We calculated volume per atom and density for 12 crystals that contain nickel with PET-OMat-S. UPET 0.3.1 was used for all runs. The results are listed below.

```
crystal	volume per atom (Å³)	density (g/cm³)
KEuNi2As2 (P-3m1)	22.242	5.7
Na2Ni3P2Cl2 (C2/c)	18.363	3.6
Ni3Pb2S2 (R-3m)	18.218	8.5
NiAg3 (P-6m2)	16.030	9.9
NiS2 (Pa-3)	14.760	4.6
La3Ni2B2N3 (I4/mmm)	14.176	7.0
Ni3Sn (R-3m)	14.093	8.7
CoNiPdPt (Pmmm)	13.299	13.1
NiRu3 (Cu3Au type)	13.127	11.4
Al3NiRhIr (P4mm)	13.109	9.2
Ni3Ge (P6_3/mmc)	11.366	9.1
Co4Ni3W (P-4m2)	11.356	10.9
```

A larger volume per atom tends to go with a lower density. This is a tendency, not a strict rule. An exception: NiAg3 has a larger volume per atom than Ni3Sn (16.030 Å³ against 14.093 Å³), yet its density of 9.9 g/cm³ is higher than the 8.7 g/cm³ of Ni3Sn. Heavier atoms make NiAg3 the denser of the two. Its mean atomic mass is 96 u, while that of Ni3Sn is 74 u. This more than makes up for the larger volume per atom of NiAg3. KEuNi2As2 and Co4Ni3W mark the two ends of the volume per atom range. The value is 22.242 Å³ for KEuNi2As2 and 11.356 Å³ for Co4Ni3W.

Calculations of this kind do not show whether all of these crystals can be made. Some exist only on paper.